The table below lists the lattice parameter a and band gap of 10 crystals of space group P2_13 that contain antimony, all calculated with PBEsol in VASP.

<table>
<tr><th>crystal</th><th>a (Å)</th><th>band gap (eV)</th></tr>
<tr><td>ZrSb</td><td>5.6141</td><td>0.00</td></tr>
<tr><td>PdSbSe</td><td>6.3126</td><td>0.00</td></tr>
<tr><td>PdSbTe</td><td>6.5303</td><td>0.00</td></tr>
<tr><td>PdSbS</td><td>6.1612</td><td>0.00</td></tr>
<tr><td>NiSbS</td><td>5.8571</td><td>0.00</td></tr>
<tr><td>IrSbTe</td><td>6.4030</td><td>0.57</td></tr>
<tr><td>RhSbSe</td><td>6.1644</td><td>0.69</td></tr>
<tr><td>RhSbS</td><td>6.0050</td><td>0.89</td></tr>
<tr><td>IrSbSe</td><td>6.1860</td><td>1.10</td></tr>
<tr><td>IrSbS</td><td>6.0255</td><td>1.29</td></tr>
</table>

Knowing the lattice parameter a of a crystal in this set says little about its band gap. Although the lattice parameter a of PdSbS (6.1612 Å) is close to that of IrSbSe (6.1860 Å), the band gap is quite different: 0.00 eV for PdSbS against 1.10 eV for IrSbSe.